Results for crystals of space group P3m1: maximum atomic spin moment and mean nearest-neighbour distance

For 8 crystals of space group P3m1, the maximum atomic spin moment and mean nearest-neighbour distance come from calculations with LDA in VASP. The table collects them.

```
crystal     max. spin moment of an atom (μB)  mean nearest-neighbour distance (Å)
Ti2Cr2SiC3                             0.188                                2.088
Zr2Cr2SiC3                             0.922                                2.172
AlCoCuIr                               0.548                                2.464
CoCuRhIr                               1.580                                2.531
MgMn2BiSb                              0.530                                2.564
CaMn2BiSb                              3.266                                2.662
SrMn2BiSb                              3.368                                2.696
BaMn2BiSb                              3.423                                2.734
```

As a tendency, the mean nearest-neighbour distance is larger in crystals whose maximum atomic spin moment is larger. Zr2Cr2SiC3 and MgMn2BiSb break the tendency. With 0.922 μB, Zr2Cr2SiC3 has a larger maximum atomic spin moment than MgMn2BiSb, which has 0.530 μB. Yet the mean nearest-neighbour distance of Zr2Cr2SiC3, 2.172 Å, is smaller than that of MgMn2BiSb, 2.564 Å.